### Crystals that contain manganese: mean nearest-neighbour distance, longitudinal speed of sound and minimum optical phonon frequency

Listed: mean nearest-neighbour distance, longitudinal speed of sound and minimum optical phonon frequency of 14 crystals that contain manganese. All values were calculated with MACE-MPA-0 in MACE.

```
crystal      structure  mean nearest-neighbour distance (Å)  longitudinal speed of sound (km/s)  min. optical phonon at Γ (cm⁻¹)
MnCu3Sb2          P4mm                                2.646                                3.62                            67.89
MnRu3             Pmmm                                2.634                                6.43                           104.75
Ta2VMn            P2/m                                2.631                                5.07                           101.68
MnFeNi5Pd         Immm                                2.567                                5.99                           111.19
Mn3Ga4            Immm                                2.538                                4.32                            41.67
MnNi6Pt           Pmm2                                2.528                                5.26                           104.98
MnCoPd            P3m1                                2.509                                4.62                            48.63
MnAl5Co2Ni2     P4/mmm                                2.486                                6.69                            93.19
Mn2W          P6_3/mmc                                2.462                                5.17                            56.24
Mn2CdFe4Ge        R-3m                                2.431                                4.73                            88.63
TaMnP2           P-3m1                                2.373                                5.53                           145.54
Mn3B              Cmcm                                2.094                                7.22                           151.32
MnZn2CdO4           Pm                                2.033                                5.32                            65.77
Mn2N             P-31m                                1.942                                5.48                           100.54
```

As a rule, the minimum optical phonon frequency rises with the longitudinal speed of sound in this table. MnAl5Co2Ni2 and MnNi6Pt run against this. MnAl5Co2Ni2 has the higher longitudinal speed of sound (6.69 km/s against 5.26 km/s), but its minimum optical phonon frequency, 93.19 cm⁻¹, is lower than the 104.98 cm⁻¹ of MnNi6Pt. The tendency is also not followed by MnZn2CdO4 when compared with Ta2VMn. Although a higher longitudinal speed of sound is recorded for MnZn2CdO4 (5.32 km/s, against 5.07 km/s for Ta2VMn), its minimum optical phonon frequency of 65.77 cm⁻¹ is lower than that of Ta2VMn, which is 101.68 cm⁻¹. MnNi6Pt and Mn2W have nearly the same longitudinal speed of sound (5.26 km/s and 5.17 km/s) but clearly different minimum optical phonon frequencies (104.98 cm⁻¹ and 56.24 cm⁻¹). The longitudinal speed of sound of Mn3B, 7.22 km/s, is the highest longitudinal speed of sound in the table. At the other end stands MnCu3Sb2 with 3.62 km/s.